# The Poisson's ratio, formation energy and Young's modulus of crystals that contain cadmium

The following table gives the calculated Poisson's ratio, formation energy and Young's modulus of 11 crystals that contain cadmium. The calculations were carried out with PBEsol in Quantum ESPRESSO.

| crystal | structure | Poisson's ratio | formation energy (eV/atom) | Young's modulus (GPa) |
|---|---|---|---|---|
| Cd2TeS | P3m1 | 0.37 | -0.45 | 38 |
| Cd2SeS | P-4m2 | 0.37 | -0.59 | 44 |
| Cd6SeS5 | P3m1 | 0.37 | -0.61 | 47 |
| Cd2GeO4 | I-42d | 0.40 | -1.38 | 48 |
| ZnCdHgS3 | P3m1 | 0.36 | -0.51 | 54 |
| Ca3Cd2Hg | P-3m1 | 0.25 | -0.45 | 57 |
| BeCdSeS | R3m | 0.32 | -0.68 | 72 |
| Ga2CdS4 | spinel | 0.35 | -0.63 | 73 |
| Mg2ZnCdO4 | Pm | 0.37 | -1.94 | 95 |
| TiCd2SnO6 | R3 | 0.36 | -1.89 | 128 |
| CdTiO3 | R-3 | 0.36 | -2.36 | 141 |

- The Young's modulus and the formation energy are broadly related in the opposite sense, a higher Young's modulus usually going with a lower formation energy.
- Comparison of Ca3Cd2Hg with Cd6SeS5 shows a departure from this pattern. The Young's modulus of Ca3Cd2Hg is higher (57 GPa compared with 47 GPa), whereas its formation energy is higher (-0.45 eV/atom compared with -0.61 eV/atom).
- The mean formation energy is -1.89 eV/atom among the 4 crystals that contain oxygen and -0.56 eV/atom among the remaining ones.

Some of these crystals exist only on paper, and calculations of this kind do not show which of them can be made.